Crystals of space group P6_3/mmc and their mean nearest-neighbour distance, formation energy and density

This table collects calculated mean nearest-neighbour distance, formation energy and density for 15 crystals of space group P6_3/mmc, obtained with PET-MAD-S 1.6 as implemented in UPET 0.3.1. The mean atomic mass is not a result of the calculations but follows directly from the formula.

```
crystal  mean nearest-neighbour distance (Å)  formation energy (eV/atom)  density (g/cm³)  mean atomic mass (u)
Ti2InN                                  2.31                      -1.249             6.47                  56.1
BaIn2P2                                 2.77                      -0.776             5.07                  85.8
Ti2InC                                  2.35                      -0.830             6.16                  55.6
Nb2GaC                                  2.34                      -0.634             7.67                  66.9
Hf3C2                                   2.25                      -0.801            12.17                 111.9
TaInS2                                  2.56                      -1.031             7.15                  90.0
LiBeAs                                  2.41                      -0.544             3.19                  30.3
Cs3Bi                                   3.96                      -0.433             4.72                 151.9
K2InAs                                  3.25                      -0.296             3.46                  67.0
LaAl3                                   2.88                      -0.503             4.06                  55.0
HfC                                     2.22                      -0.875            10.60                  95.3
SrCuSb                                  2.88                      -0.842             5.79                  91.0
Ir2N                                    2.23                       1.013            18.79                 132.8
Li2MgPb                                 2.85                      -0.308             4.51                  61.3
TaGe                                    2.53                       0.349             9.75                 126.8
```

At 3.96 Å, the mean nearest-neighbour distance of Cs3Bi is the largest in the table, while HfC has the smallest, 2.22 Å. In general, a larger mean nearest-neighbour distance goes with a lower density in this table, though not in every case.

One case against the tendency: SrCuSb, with a larger mean nearest-neighbour distance than LiBeAs (2.88 Å against 2.41 Å), has a density of 5.79 g/cm³, which is higher than the 3.19 g/cm³ of LiBeAs. Although the mean nearest-neighbour distance of HfC (2.22 Å) is close to that of Ir2N (2.23 Å), their density differs clearly, at 10.60 g/cm³ and 18.79 g/cm³.